For each of 11 films with (10-10) faces that contain nitrogen, surface energy and work function are given. These were obtained with LDA, run in VASP.

| crystal | crystal structure | film | surface energy (J/m²) | work function (eV) |
|---|---|---|---|---|
| ZrMo2N3(10-10) | P6_322 | 13.0 Å | 2.6 | 3.5 |
| ZrN(10-10) | NiAs type | 8.2 Å | 2.5 | 3.6 |
| NbN(10-10) | NiAs type | 10.2 Å | 2.8 | 4.0 |
| ZrTiN2(10-10) | R-3m | 5.3 Å | 3.2 | 4.0 |
| HfTi2CN2(10-10) | P-3m1 | 5.3 Å | 3.6 | 4.2 |
| Hf2CN(10-10) | R-3m | 5.5 Å | 3.9 | 4.2 |
| ScAlN2(10-10) | R-3m | 5.2 Å | 3.2 | 4.3 |
| Nb2CN(10-10) | R-3m | 5.4 Å | 3.2 | 4.5 |
| TaN(10-10) | P-62m | 7.4 Å | 3.2 | 4.6 |
| WN(10-10) | wurtzite | 9.9 Å | 1.5 | 5.1 |
| MoN(10-10) | NiAs type | 5.0 Å | 1.3 | 5.3 |

The surface energy ranges from 1.3 J/m² for MoN(10-10) to 3.9 J/m² for Hf2CN(10-10). No consistent trend links the work function to the surface energy across these crystals. A mean surface energy of 3.6 J/m² is found for the 3 crystals that contain carbon, against 2.5 J/m² for the rest.